Sheets that contain iodine: ionisation energy, electron affinity, band gap and mean nearest-neighbour distance

Here we compare ionisation energy, electron affinity, band gap and mean nearest-neighbour distance for 14 sheets that contain iodine. The values come from calculations with PBE+D3(BJ), run in GPAW.

```
crystal                   form  ionisation energy (eV)  electron affinity (eV)  band gap (eV)  mean nearest-neighbour distance (Å)
SrIF              single layer                   6.729                     2.1          4.604                                2.814
CaMg2I6               2 layers                   6.385                     2.8          3.606                                2.944
NaGeI3            single layer                   5.983                     3.2          2.810                                2.807
AuI                   3 layers                   4.832                     3.4          1.406                                2.665
AgI               single layer                   5.632                     3.6          2.032                                2.907
PbI2     turned 180°, I over I                   6.189                     3.8          2.422                                3.241
CdPbI4            single layer                   6.092                     3.8          2.267                                3.063
CdI2                  2 layers                   6.256                     3.9          2.329                                2.999
BiI3                  3 layers                   6.352                     3.9          2.409                                3.092
AsI3                  4 layers                   6.020                     4.1          1.953                                2.869
AlCuI4                3 layers                   4.729                     4.3          0.472                                2.752
HgI2                  2 layers                   5.995                     4.5          1.495                                2.845
BiIO              single layer                   6.265                     4.7          1.591                                2.693
CdGeI6            single layer                   6.054                     5.7          0.344                                2.807
```

Look at band gap and electron affinity side by side. A larger band gap usually comes with a smaller electron affinity. Take CdI2 and AuI. CdI2 has the larger band gap, 2.329 eV against 1.406 eV. But its electron affinity is larger, 3.9 eV against 3.4 eV. At the top of the range is SrIF, with the largest band gap: 4.604 eV. At the bottom is CdGeI6, with 0.344 eV.